### Computed mean nearest-neighbour distance and formation energy of selected crystals that contain tungsten

The table below lists the mean nearest-neighbour distance and formation energy of 8 crystals that contain tungsten. All values were calculated with PBEsol in VASP 6.6.1.

```
crystal	mean nearest-neighbour distance (Å)	formation energy (eV/atom)
Nb6W (Fmmm)	2.780	-0.019
CrW7N8 (P3m1)	2.119	-0.445
WSiGe2O8 (P3m1)	1.703	-1.725
Ta3VW2C6 (P-6)	2.101	-0.021
Ta3W4 (C2/m)	2.756	-0.081
TiWO5 (Amm2)	1.883	-2.506
W2Mo2BP (P2_1)	2.266	-0.147
Nb2W2Si7Ge (Pm)	2.629	-0.470
```

The mean nearest-neighbour distance is largest for Nb6W (2.780 Å) and smallest for WSiGe2O8 (1.703 Å). In most cases, a higher formation energy goes together with a larger mean nearest-neighbour distance. The trend does not hold for Ta3VW2C6 and Nb2W2Si7Ge. Although Ta3VW2C6 has the higher formation energy of the two (-0.021 eV/atom against -0.470 eV/atom), its mean nearest-neighbour distance is smaller than that of Nb2W2Si7Ge (2.101 Å against 2.629 Å).